## Calculated maximum shift of a host atom and outward shift of the neighbours for point defects in crystals that contain indium

Below are 12 point defects in crystals that contain indium with their maximum shift of a host atom and outward shift of the neighbours. All values were calculated with PBEsol using VASP.

```
crystal     crystal structure                                                                      defect  max. shift of a host atom (Å)  mean outward shift of neighbours (Å)
InP               zinc blende                                                In vacancy, cell of 31 atoms                          0.215                                 -0.22
AlIn4As4P                  Cm                           Al-on-In antisite (site 2 of 4), cell of 30 atoms                          0.142                                 -0.14
GaInP2                     Pm                           Ga-on-In antisite (site 1 of 3), cell of 24 atoms                          0.157                                 -0.12
ScInCu2O4                R-3m                                         Cu-on-In antisite, cell of 32 atoms                          0.133                                 -0.08
LaInPt4                 F-43m                                                Pt vacancy, cell of 23 atoms                          0.295                                 -0.02
MnIn2O4                spinel                                         In-on-Mn antisite, cell of 28 atoms                          0.045                                  0.04
YAl2InN4                 P3m1  Y-on-In antisite, +3% biaxial strain in the (0001) plane, cell of 32 atoms                          0.116                                  0.05
Y2Sc2InN5                R-3m                                  N vacancy (next to 6 Sc), cell of 29 atoms                          0.125                                  0.12
AlGa2In2P5                R3m                           In-on-Ga antisite (site 1 of 2), cell of 30 atoms                          0.142                                  0.14
Al3InC3                 P-6m2                                   C vacancy (4-fold site), cell of 27 atoms                          0.286                                  0.14
AlIn3O6                    R3                                  In vacancy (site 1 of 3), cell of 39 atoms                          0.197                                  0.16
Al2GaInO6                  R3                           In-on-Al antisite (site 2 of 2), cell of 40 atoms                          0.229                                  0.17
```

The largest maximum shift of a host atom belongs to the Pt vacancy in LaInPt4 and the smallest maximum shift of a host atom to the In-on-Mn antisite in MnIn2O4. The data show no evident relation between the outward shift of the neighbours and the maximum shift of a host atom.